Computed maximum zone-centre phonon frequency without LO shift, minimum optical phonon frequency, mean nearest-neighbour distance and density of states near the Fermi level of crystals of space group F-43m

The table lists maximum zone-centre phonon frequency without LO shift, minimum optical phonon frequency, mean nearest-neighbour distance and density of states near the Fermi level for 9 crystals of space group F-43m. We compute every value with r2SCAN, running GPAW 26.7.0.

| crystal | max. phonon at Γ, no LO shift (cm⁻¹) | min. optical phonon at Γ (cm⁻¹) | mean nearest-neighbour distance (Å) | DOS within 0.2 eV of the Fermi level (states/eV per atom) |
|---|---|---|---|---|
| Li2AlRu | 454.8 | 251 | 2.58 | 0.360 |
| Li2CdIr | 371.6 | 137 | 2.71 | 0.321 |
| Li2GaRh | 436.1 | 175 | 2.58 | 0.314 |
| Li2AlAg | 393.9 | 177 | 2.72 | 0.306 |
| ZnCd2Ge | 105.0 | 32 | 2.95 | 0.305 |
| Cu2AgSb | 118.9 | 28 | 2.79 | 0.284 |
| LiCdPtSn | 298.7 | 107 | 2.84 | 0.262 |
| Li2TlCd | 295.8 | 106 | 2.94 | 0.248 |
| LiInPtSn | 278.1 | 90 | 2.87 | 0.240 |

When the mean nearest-neighbour distance goes up, the maximum zone-centre phonon frequency without LO shift mostly goes down. Take Li2TlCd and Cu2AgSb. The mean nearest-neighbour distance of Li2TlCd is larger, 2.94 Å against 2.79 Å, but its maximum zone-centre phonon frequency without LO shift, 295.8 cm⁻¹, is higher than that of Cu2AgSb, 118.9 cm⁻¹. For ZnCd2Ge we find a mean nearest-neighbour distance of 2.95 Å and a maximum zone-centre phonon frequency without LO shift of 105.0 cm⁻¹. For Li2TlCd the mean nearest-neighbour distance is about the same, 2.94 Å, but the maximum zone-centre phonon frequency without LO shift is clearly different, 295.8 cm⁻¹.